# A comparison of lattice parameter a, formation energy and band gap for crystals of space group R3

Using vdW-DF-cx in SIESTA 5.4.2, the lattice parameter a, formation energy and band gap were calculated for 9 crystals of space group R3, and these values make up the table below.

<table>
<tr><th>crystal</th><th>a (Å)</th><th>formation energy (eV/atom)</th><th>band gap (eV)</th></tr>
<tr><td>Co4Si3Ge</td><td>6.29</td><td>-0.5411</td><td>0.000</td></tr>
<tr><td>GaIn3Se6</td><td>6.89</td><td>-0.4974</td><td>0.000</td></tr>
<tr><td>TiGa3O6</td><td>5.11</td><td>-2.2028</td><td>0.000</td></tr>
<tr><td>GaIn3S6</td><td>6.54</td><td>-0.6825</td><td>0.161</td></tr>
<tr><td>GaAsP2Se6</td><td>6.65</td><td>-0.0947</td><td>0.438</td></tr>
<tr><td>Li2BiSbO6</td><td>5.44</td><td>-1.4542</td><td>1.230</td></tr>
<tr><td>Al2GaInO6</td><td>5.09</td><td>-2.4744</td><td>2.905</td></tr>
<tr><td>ScAlGaInO6</td><td>5.18</td><td>-2.6438</td><td>2.996</td></tr>
<tr><td>LaSc2AlO6</td><td>5.44</td><td>-3.7034</td><td>4.339</td></tr>
</table>

A mean band gap of 3.413 eV is found for the 3 crystals that contain aluminium, against 0.305 eV for all the others. There is a tendency in the table for a higher formation energy to go together with a smaller band gap, even if not every crystal fits it. Not all crystals fit this pattern, as the case of GaAsP2Se6 and TiGa3O6 shows: the formation energy of GaAsP2Se6 is higher (-0.0947 eV/atom against -2.2028 eV/atom), while its band gap is larger (0.438 eV against 0.000 eV).